Density, formation energy and volume per atom across a set of crystals of space group P3m1 that contain bismuth

Here we collect 8 crystals of space group P3m1 that contain bismuth and list their density, formation energy and volume per atom. All values were calculated with MACE-MPA-0, using MACE 0.3.16.

```json
[
  {"crystal": "NiAuSnBi", "density (g/cm³)": 11.110, "formation energy (eV/atom)": -0.140, "volume per atom (Å³)": 21.797},
  {"crystal": "Cu3Au3Sn5Bi", "density (g/cm³)": 9.945, "formation energy (eV/atom)": -0.085, "volume per atom (Å³)": 22.042},
  {"crystal": "CuAgSnBi", "density (g/cm³)": 8.957, "formation energy (eV/atom)": 0.052, "volume per atom (Å³)": 23.132},
  {"crystal": "HgSiBiN", "density (g/cm³)": 8.006, "formation energy (eV/atom)": 0.442, "volume per atom (Å³)": 23.421},
  {"crystal": "AlInBiP", "density (g/cm³)": 5.597, "formation energy (eV/atom)": -0.054, "volume per atom (Å³)": 28.315},
  {"crystal": "SrMgCuBi2", "density (g/cm³)": 6.549, "formation energy (eV/atom)": -0.326, "volume per atom (Å³)": 30.094},
  {"crystal": "In2BiP", "density (g/cm³)": 5.982, "formation energy (eV/atom)": -0.041, "volume per atom (Å³)": 32.585},
  {"crystal": "YGaBi2", "density (g/cm³)": 6.248, "formation energy (eV/atom)": -0.082, "volume per atom (Å³)": 38.308}
]
```

As a rule, the crystals with a larger volume per atom have a lower density, though the rule is not strict. A counterexample is YGaBi2, which has a larger volume per atom than AlInBiP (38.308 Å³ against 28.315 Å³) and still a density that is higher (6.248 g/cm³ against 5.597 g/cm³). At first sight one might expect AlInBiP to be denser, since YGaBi2 has the larger volume per atom. But the average atom of YGaBi2 is heavier, 144.1 u compared with 95.4 u, and density is mean atomic mass divided by volume per atom. That is why YGaBi2 ends up denser.